For 14 point defects in crystals that contain lead, the change in volume per atom, distance to the site's neighbours and maximum gap near the Fermi level were calculated with PBEsol using the unnamed code, and the table gives the results.

```
crystal	crystal structure	defect	change in volume (%)	mean distance to neighbours (Å)	max. gap near the Fermi level (eV)
Cu2GePbS4	I-4	25% Pt, −1.2% biaxial strain in the (001) plane	-2.239	2.4532	0.4
Pb5Te3Se2	R-3m	Li-doped, cell of 30 atoms	-2.100	2.9745	0.6
Pb3Se2S	Immm	Al-doped, cell of 30 atoms	-1.970	2.5923	0.3
K2Ge2Pb2O7	P-3	Ba-doped, cell of 39 atoms	-1.873	2.7088	2.9
Al2PbO4	Ama2	Si-doped, cell of 42 atoms	-0.584	1.6371	3.7
Zr3Ti2Pb5O15	Cm	Ga-doped, cell of 25 atoms	-0.563	1.9753	0.7
PbSe	rock salt	Gd-doped, cell of 32 atoms	-0.445	2.9300	0.3
Pb8Te4Se3S	C2/m	12.5% Bi	-0.343	3.1841	0.3
Pb6Te2Se3S	C2/m	16.7% Cl	0.235	3.1645	0.2
SrTi2PbO6	Pmm2	Nb-doped, cell of 40 atoms	0.865	1.9857	2.2
Pb3SeS2	I4/mmm	I-doped, cell of 30 atoms	2.019	3.2302	0.3
ZrTiPb2O6	Pmm2	Cl-doped, cell of 40 atoms	2.714	2.4636	2.5
BaSn2PbO6	Amm2	8.33% F	5.245	2.2735	0.5
PbTiO3	P4mm	16.7% P, +2% biaxial strain in the (001) plane	23.344	2.3668	0.6
```

As the distance to the site's neighbours increases, the maximum gap near the Fermi level mostly decreases. The tendency fails for Ba-doped K2Ge2Pb2O7 and BaSn2PbO6 with 8.33% F. Although Ba-doped K2Ge2Pb2O7 has the larger distance to the site's neighbours, 2.7088 Å against 2.2735 Å, its maximum gap near the Fermi level of 2.9 eV is larger than the 0.5 eV of BaSn2PbO6 with 8.33% F. The comparison of Li-doped Pb5Te3Se2 with Al-doped Pb3Se2S gives one more exception. Although Li-doped Pb5Te3Se2 has the larger distance to the site's neighbours (2.9745 Å against 2.5923 Å), its maximum gap near the Fermi level is larger than that of Al-doped Pb3Se2S (0.6 eV against 0.3 eV). The largest maximum gap near the Fermi level in the table belongs to Si-doped Al2PbO4, at 3.7 eV, and the smallest to Pb6Te2Se3S with 16.7% Cl, at 0.2 eV.